**Density of states near the Fermi level, mean nearest-neighbour distance, work function and surface energy of films that contain silicon**

For 21 films that contain silicon, density of states near the Fermi level, mean nearest-neighbour distance, work function and surface energy were calculated with r2SCAN, using the unnamed plane-wave code.

| crystal | crystal structure | film | DOS within 0.2 eV of the Fermi level (states/eV per atom) | mean nearest-neighbour distance (Å) | work function (eV) | surface energy (J/m²) |
|---|---|---|---|---|---|---|
| Pt2SiGe(100) | Pmma | 9.9 Å | 0.140 | 2.4443 | 4.81 | 0.6 |
| Si3Ge4C(11-20) | R3m | 9.4 Å | 0.188 | 2.2116 | 4.78 | 0.8 |
| Pt2Si(10-10) | P-62m | 22.5 Å | 0.226 | 2.4009 | 5.15 | 1.5 |
| Si2C(001) | Fd-3m | 10.1 Å | 0.234 | 1.9815 | 4.43 | 0.6 |
| BaSi2(11-20) | CdI2 type | 10.2 Å | 0.272 | 2.7362 | 2.97 | 0.5 |
| NiSi(100) | Pmmn | 17.7 Å | 0.286 | 2.3083 | 4.87 | 1.6 |
| LaRhSi3(100) | I4mm | 10.6 Å | 0.346 | 2.5180 | 3.85 | 1.2 |
| NiPdSiGe(100) | Pmn2_1 | 10.3 Å | 0.346 | 2.3340 | 4.64 | 1.5 |
| Si3SnC2(11-20) | P3m1 | 5.3 Å | 0.354 | 1.9399 | 4.81 | 0.9 |
| Ni2SiGe(100) | P2_1 | 13.6 Å | 0.356 | 2.3339 | 4.67 | 0.6 |
| TiRu2Si(110) | Heusler | 10.5 Å | 0.390 | 2.5355 | 4.33 | 2.7 |
| NbSi2(100) | I4/mmm | 8.2 Å | 0.473 | 2.5754 | 4.48 | 2.4 |
| YNbBe2Si2(11-20) | P-3m1 | 7.5 Å | 0.483 | 2.3663 | 4.18 | 1.7 |
| NiPdSi2(010) | Pmc2_1 | 5.9 Å | 0.550 | 2.3282 | 4.25 | 1.9 |
| VMo4Si2Ge(101) | I4/mcm | 4.3 Å | 0.555 | 2.4853 | 4.45 | 2.1 |
| TiTa2Si2(100) | P4/mbm | 13.2 Å | 0.556 | 2.5119 | 4.28 | 3.0 |
| CaCo2Si2(100) | I4/mmm | 11.5 Å | 0.557 | 2.3799 | 4.08 | 2.0 |
| HfCoNiSi2(100) | I-4m2 | 7.5 Å | 0.655 | 2.2954 | 4.50 | 2.6 |
| HfCo2Si2(100) | I4/mmm | 3.7 Å | 0.737 | 2.3005 | 4.73 | 2.6 |
| ZrHfCo4Si4(010) | C2/m | 3.7 Å | 0.763 | 2.2987 | 4.71 | 2.6 |
| CoNiSiGe(010) | Pmn2_1 | 5.3 Å | 0.842 | 2.2982 | 4.79 | 2.3 |

A higher surface energy is mostly found in crystals whose density of states near the Fermi level is higher. CaCo2Si2(100) does not fit this trend. Its density of states near the Fermi level is higher than that of TiRu2Si(110) (0.557 states/eV per atom against 0.390 states/eV per atom), yet its surface energy is lower (2.0 J/m² against 2.7 J/m²). The highest density of states near the Fermi level belongs to CoNiSiGe(010) (0.842 states/eV per atom), the lowest to Pt2SiGe(100) (0.140 states/eV per atom). 5 crystals here contain cobalt. Their density of states near the Fermi level averages 0.711 states/eV per atom, against 0.360 states/eV per atom for the others. NiPdSi2(010) and TiTa2Si2(100) have nearly the same density of states near the Fermi level, 0.550 states/eV per atom and 0.556 states/eV per atom, but their surface energy differs clearly: 1.9 J/m² against 3.0 J/m².